Formation energies across crystals that contain silver

We ran PBE in VASP 6.6.1 on 15 crystals that contain silver. What came out is the formation energies you see in the table. The mean atomic mass is just the formula, worked out. No calculation needed.

```
crystal	structure	mean atomic mass (u)	formation energy (eV/atom)
AgRe	Cmmm	147	0.704
In2AgSn	P-3m1	114	0.052
Ag3Pt	P2/m	130	0.038
Cu3Ag3Sn2	Pm	94	0.036
InNi2Ag	P4/mmm	85	0.008
Ti6AgAu	Fm-3m	74	-0.072
AlCu2Ag	P3m1	65	-0.072
Al2AgPdSn2	P-6m2	84	-0.076
Al2Cu5Ag	Amm2	60	-0.129
Al5Cu3AgAu	Cm	63	-0.191
BaSrAg4As4	I4_1/amd	96	-0.471
Ag3AsO4	P-43n	58	-0.623
YAgSO	I-4m2	61	-1.537
Zr2AlAgO6	P4/mmm	41	-2.030
Li2AgF4	Cmmm	28	-2.129
```

The formation energy runs from -2.129 eV/atom for Li2AgF4 up to 0.704 eV/atom for AgRe. Now compare the formation energy with the mean atomic mass. A higher formation energy mostly comes with a higher mean atomic mass. Here's an exception. The formation energy of AlCu2Ag, -0.072 eV/atom, is higher than the -0.471 eV/atom of BaSrAg4As4. Even so, the mean atomic mass of AlCu2Ag is lower: 65 u, where BaSrAg4As4 has 96 u.